For 9 films with (110) faces I calculated electron affinity and minimum direct gap with PBE+D3(BJ). The runs were done in SIESTA, and the results are in the table. The structures had been relaxed with PBEsol beforehand.

| crystal | crystal structure | film | electron affinity (eV) | minimum direct gap (eV) |
|---|---|---|---|---|
| In5Bi2Sb3(110) | – | 12 Å, Bi at the surface | 3.38 | 0.609 |
| In5Sb3As2(110) | – | 12 Å, As at the surface | 4.00 | 0.550 |
| GaAlN2(110) | P4/mmm | 16.6 Å | 3.46 | 1.484 |
| In2AsP(110) | I-42d | 4.2 Å | 3.43 | 1.982 |
| MgCdSe2(110) | I-42d | 10.6 Å | 3.85 | 2.165 |
| KNaSe(110) | half-Heusler | 5.2 Å | 0.97 | 2.416 |
| InSb(110) | – | 12 Å, Sb at the surface | 3.70 | 0.735 |
| In5Sb3P2(110) | – | 12 Å, P at the surface | 4.24 | 0.399 |
| C(110) | diamond | 7.5 Å, H-capped | 0.30 | 3.015 |

Of all entries, In5Sb3P2(110) has the largest electron affinity, at 4.24 eV. C(110) has the smallest, at 0.30 eV. There is an inverse tendency between electron affinity and minimum direct gap. Where the electron affinity is larger, the minimum direct gap is mostly smaller. The tendency breaks for MgCdSe2(110) and In5Bi2Sb3(110). Although the electron affinity of MgCdSe2(110) (3.85 eV) is larger than that of In5Bi2Sb3(110) (3.38 eV), the minimum direct gap of MgCdSe2(110) (2.165 eV) is larger than that of In5Bi2Sb3(110) (0.609 eV). For the 5 entries that contain indium, the average electron affinity comes to 3.75 eV, and for the remainder to 2.15 eV. The electron affinity of In5Bi2Sb3(110) (3.38 eV) is close to that of In2AsP(110) (3.43 eV). Their minimum direct gap values, 0.609 eV and 1.982 eV, are not.